### Crystals that contain hafnium, calculated bulk modulus, elastic constant C13, formation energy and mean nearest-neighbour distance

Using the unnamed code with PBE, we computed the bulk modulus, elastic constant C13, formation energy and mean nearest-neighbour distance of 10 crystals that contain hafnium. The table gives the values.

| crystal | structure | bulk modulus (GPa) | C13 (GPa) | formation energy (eV/atom) | mean nearest-neighbour distance (Å) |
|---|---|---|---|---|---|
| Hf2Si2PBr | P4mm | 80.2 | 65.28 | −0.713 | 2.663 |
| HfTiSbP | P6_3mc | 116.5 | 88.57 | −0.956 | 2.585 |
| ZrHfC2 | P4/mmm | 228.7 | 104.01 | −0.954 | 2.340 |
| ZrHfNbN3 | P3m1 | 269.7 | 194.32 | −1.452 | 2.247 |
| Hf3NbO8 | P4/mmm | 249.4 | 114.63 | −3.086 | 2.193 |
| ZrHfCrN3 | I4mm | 226.2 | 118.01 | −1.260 | 2.133 |
| MgHfO3 | P4/mbm | 162.7 | 81.93 | −2.798 | 2.115 |
| HfFeO3 | R-3 | 158.6 | 112.25 | −2.315 | 2.061 |
| Hf3Ge3N8 | R-3m | 194.8 | 108.22 | −0.602 | 1.995 |
| HfSiC2 | P3m1 | 164.2 | 98.72 | −0.127 | 1.993 |

- There was a general trend in the table for the elastic constant C13 to be higher when the bulk modulus was higher.
- ZrHfC2 and HfFeO3 went against the tendency. The bulk modulus was higher for ZrHfC2 (228.7 GPa) than for HfFeO3 (158.6 GPa), while the elastic constant C13 of ZrHfC2 (104.01 GPa) was lower than that of HfFeO3 (112.25 GPa).
- Averaged over the 3 crystals that contain nitrogen, the elastic constant C13 was 140.18 GPa. For the remaining crystals the mean was 95.06 GPa.
- The elastic constant C13 ranged from 65.28 GPa for Hf2Si2PBr to 194.32 GPa for ZrHfNbN3.

Whether all of these crystals can actually be made was not shown by the calculations, and some exist only on paper.